## Table of density and lattice parameter a for crystals of space group I4_1/amd that contain sulfur

This table gives calculated density and lattice parameter a for 10 crystals of space group I4_1/amd that contain sulfur. The calculations used PET-MAD-S 1.6 and were run in UPET.

| crystal | density (g/cm³) | a (Å) |
|---|---|---|
| In2S3 | 4.52 | 7.666 |
| Cu2S | 5.85 | 6.884 |
| NaReS4 | 3.37 | 6.874 |
| NaLaS2 | 3.70 | 5.794 |
| NaBiS2 | 5.26 | 5.663 |
| NaAuS2 | 6.00 | 5.423 |
| LiSbS2 | 3.95 | 5.419 |
| ZrS2 | 3.59 | 5.067 |
| HfS2 | 5.72 | 5.003 |
| NbS2 | 4.59 | 4.813 |

The largest lattice parameter a belongs to In2S3 (7.666 Å), the smallest to NbS2 (4.813 Å). A trend linking the density to the lattice parameter a cannot be discerned among these values. In2S3 and NbS2 have nearly the same density (4.52 g/cm³ and 4.59 g/cm³), but their lattice parameter a differs clearly: 7.666 Å against 4.813 Å.